The band gap, lattice parameter a and density given here for 10 crystals of space group P3_121 came from r2SCAN calculations run in the unnamed plane-wave code. The mean atomic mass was worked out from the formula and was not part of the computed results.

\begin{tabular}{lrrrr}
\hline
crystal & band gap (eV) & a (Å) & mean atomic mass (u) & density (g/cm³) \\
\hline
Te & 0.6 & 4.62 & 127.6 & 5.818 \\
CdTe & 0.6 & 4.56 & 120.0 & 6.339 \\
GeSe2 & 1.5 & 6.19 & 76.9 & 4.662 \\
SnO2 & 2.4 & 5.28 & 50.2 & 4.987 \\
TiO2 & 3.9 & 5.71 & 26.6 & 2.246 \\
GaAsO4 & 4.1 & 5.00 & 34.8 & 4.199 \\
GeO2 & 4.2 & 4.99 & 34.9 & 4.263 \\
GaPO4 & 5.4 & 4.91 & 27.4 & 3.553 \\
SiO2 & 6.6 & 4.92 & 20.0 & 2.635 \\
CO2 & 7.0 & 4.02 & 14.7 & 3.423 \\
\hline
\end{tabular}

The mean band gap was 4.8 eV for the 7 crystals that contain oxygen and 0.9 eV for the rest. A higher mean atomic mass tended to go with a smaller band gap in this table. Not every pair followed it. GeO2 had a higher mean atomic mass than TiO2 (34.9 u against 26.6 u), but a band gap of 4.2 eV, which was larger than the 3.9 eV of TiO2.